Notes on films with (100) faces: electron affinity and mean nearest-neighbour distance

Calculations with PBEsol in the unnamed code give the electron affinity and mean nearest-neighbour distance of 16 films with (100) faces. The table collects the results.

| crystal | crystal structure | film | electron affinity (eV) | mean nearest-neighbour distance (Å) |
|---|---|---|---|---|
| SiGeO4(100) | Pmn2_1 | 4.2 Å | 6.80 | 1.69 |
| TiO2(100) | P4_2/mnm | 9.2 Å | 5.25 | 1.84 |
| Ga2O3(100) | Pbcn | 3.7 Å | 4.79 | 1.90 |
| Mg4ZnO5(100) | C2/m | 8.6 Å | 4.22 | 1.96 |
| ZrHfO4(100) | Pmmn | 3.6 Å | 2.51 | 1.98 |
| Mg2SbN3(100) | Cmc2_1 | 5.1 Å | 3.43 | 1.99 |
| Sr2MgB2S6(100) | C2/m | 9.7 Å | 2.85 | 2.09 |
| LiInO2(100) | I4_1/amd | 8.7 Å | 3.65 | 2.13 |
| In2BAs3(100) | Imm2 | 5.9 Å | 4.57 | 2.26 |
| Cd2SiSnP4(100) | I-4 | 14.4 Å | 4.07 | 2.35 |
| Ag2SnSeS2(100) | Cmc2_1 | 6.1 Å | 4.35 | 2.42 |
| Ga3In2As5(100) | I-4m2 | 8.2 Å | 4.00 | 2.48 |
| CdHgS2(100) | Pna2_1 | 14.3 Å | 4.92 | 2.48 |
| Al2CuAgTe4(100) | I-42m | 15.2 Å | 4.55 | 2.56 |
| GaInSb2(100) | Pmn2_1 | 4.5 Å | 3.86 | 2.66 |
| Rb2SiI5Br(100) | I4mm | 7.9 Å | 5.00 | 2.81 |

Among these crystals, the electron affinity of SiGeO4(100) is largest, namely 6.80 eV. That of ZrHfO4(100) is smallest, namely 2.51 eV. In this table, the electron affinity and the mean nearest-neighbour distance show no clear relation. The 3 crystals that contain silicon have a mean electron affinity of 5.29 eV. For the others, the mean is 4.07 eV.